This table gives calculated density and minimum direct gap of 11 crystals of space group Fm-3m that contain chlorine. The calculations were done with r2SCAN in VASP 6.6.1. The mean atomic mass is not a calculated result. It follows from the chemical formula.

```
crystal     mean atomic mass (u)  density (g/cm³)  minimum direct gap (eV)
Cs2PbCl6                      76             3.89                    1.714
Rb2PtCl6                      64             3.88                    2.119
Cs2AgSbCl6                    71             3.85                    2.663
Cs2HfCl6                      73             3.81                    4.699
Rb2AgBiCl6                    70             3.77                    3.167
Cs2NaBiCl6                    71             3.69                    4.369
Cs2SnCl6                      66             3.46                    3.208
Cs2LiLaCl6                    62             3.38                    5.237
Cs2GeCl6                      61             3.33                    2.662
K2AgBiCl6                     61             3.30                    3.164
Cs3ScCl6                      66             2.92                    4.662
```

Most crystals with a higher density also have a higher mean atomic mass, with some exceptions. Rb2PtCl6 and Cs2NaBiCl6 go against this. Rb2PtCl6 has the higher density (3.88 g/cm³ against 3.69 g/cm³), yet its mean atomic mass, 64 u, is lower than that of Cs2NaBiCl6, 71 u. Although the atoms of Cs2NaBiCl6 are heavier than those of Rb2PtCl6, Cs2NaBiCl6 is less dense. The reason is its larger volume per atom, 32.0 Å³ compared with 27.5 Å³. Density is mean atomic mass divided by volume per atom, so the extra volume outweighs the extra mass. The tendency likewise fails for Cs2LiLaCl6 and Cs3ScCl6. With 3.38 g/cm³ against 2.92 g/cm³, Cs2LiLaCl6 has the higher density, while its mean atomic mass (62 u) is lower than that of Cs3ScCl6 (66 u). The lower density of Cs3ScCl6 comes from the room its atoms take up. Each occupies 37.4 Å³ on average, against 30.7 Å³ in Cs2LiLaCl6. This more than offsets the heavier atoms of Cs3ScCl6, because density is mean atomic mass over volume per atom. The series Cs2GeCl6 3.33 g/cm³, Cs2SnCl6 3.46 g/cm³, Cs2PbCl6 3.89 g/cm³ replaces one element by the one below it in its group, and the density increases every time. At 3.89 g/cm³, the density of Cs2PbCl6 is the highest in the table. At 2.92 g/cm³, that of Cs3ScCl6 is the lowest.

Not every crystal here is known to exist outside calculations, and this kind of calculation does not show which ones can be made.